# Computed minimum direct gap and electron affinity for films with (110) faces that contain chlorine

For 11 films with (110) faces that contain chlorine, the minimum direct gap and electron affinity were calculated with HSE06@PBE using GPAW, and the results are given in the table. Prior to these calculations, the structures were relaxed with PBE.

```
crystal         crystal structure                   film  minimum direct gap (eV)  electron affinity (eV)
CsRbPtCl6(110)              F-43m                  3.7 Å                      3.7                   4.038
K2BrCl(110)                P4/mmm                 13.1 Å                      5.7                   1.301
ZnCl2(110)                  I-42d                 10.3 Å                      5.1                   3.714
RbKCl2(110)                P4/mmm                 16.4 Å                      6.0                   1.073
CsKSnCl6(110)               F-43m                  7.4 Å                      4.1                   4.133
CsTlBrCl(110)                P4mm                  6.9 Å                      4.5                   1.383
CsTlICl(110)                 P4mm                  3.5 Å                      3.6                   1.826
RbNaICl(110)                 P4mm                  9.7 Å                      4.9                   1.646
Cs2PbCl6(110)               Fm-3m                 11.5 Å                      2.5                   5.747
NaCl(110)               rock salt                  6.0 Å                      5.3                   1.827
KNaCl2(110)                     –  8 Å, K at the surface                      5.6                   1.028
```

In most cases, the electron affinity is smaller where the minimum direct gap is larger. An exception to this tendency is provided by NaCl(110) and CsTlBrCl(110): NaCl(110) has the larger minimum direct gap of the two (5.3 eV against 4.5 eV), yet its electron affinity (1.827 eV) is larger than that of CsTlBrCl(110) (1.383 eV).

ZnCl2(110) and CsTlICl(110) likewise run counter to the trend, since for ZnCl2(110) a larger minimum direct gap (5.1 eV versus 3.6 eV) is accompanied by a larger electron affinity (3.714 eV versus 1.826 eV). Values of the minimum direct gap range from 2.5 eV for Cs2PbCl6(110) to 6.0 eV for RbKCl2(110).